**Point defects in crystals that contain aluminium: change in volume per atom, distance to the site's neighbours and density of states near the Fermi level**

The following change in volume per atom, distance to the site's neighbours and density of states near the Fermi level values were obtained from unnamed-code calculations with HSE06. The set comprised 12 point defects in crystals that contain aluminium.

```
crystal,crystal structure,defect,change in volume (%),mean distance to neighbours (Å),DOS within 0.4 eV of the Fermi level (states/eV per atom)
ZrAl2Ga,I4/mmm,"Sn-doped, cell of 36 atoms",1.0,2.98,0.24
Ti3AlC,Pm-3m,"Zn-doped, cell of 40 atoms",-0.1,2.93,0.44
MnAl12,Im-3,"In-doped, cell of 26 atoms",1.9,2.86,0.24
TiAl2,I4_1/amd,"Ge-doped, cell of 24 atoms",-0.4,2.83,0.35
Al6Ni3PtRu2,P4/mmm,16.7% Ge,1.4,2.80,0.27
Al,I4/mmm,"Be-doped, cell of 36 atoms",-1.3,2.78,0.32
Al3Ir,P6_3/mmc,5.56% Pt,0.1,2.69,0.18
AlCu,C2/m,"Pd-doped, cell of 30 atoms",0.8,2.63,0.16
NbAlRu2,Heusler,"Fe-doped, cell of 32 atoms",-0.6,2.62,0.02
Al3Ni2,P-3m1,"Cu-doped, cell of 45 atoms",0.5,2.57,0.21
Al2Cu,I4/mcm,6.25% Ir,0.4,2.55,0.32
Ti2AlN,P6_3/mmc,"Nb-doped, cell of 32 atoms",0.5,2.15,0.32
```

Across these crystals, the density of states near the Fermi level gave no useful indication of the distance to the site's neighbours. A mean density of states near the Fermi level of 0.37 states/eV per atom was found for the 3 crystals that contain titanium, compared with 0.22 states/eV per atom for the remainder. The density of states near the Fermi level ranged from 0.02 states/eV per atom for Fe-doped NbAlRu2 to 0.44 states/eV per atom for Zn-doped Ti3AlC.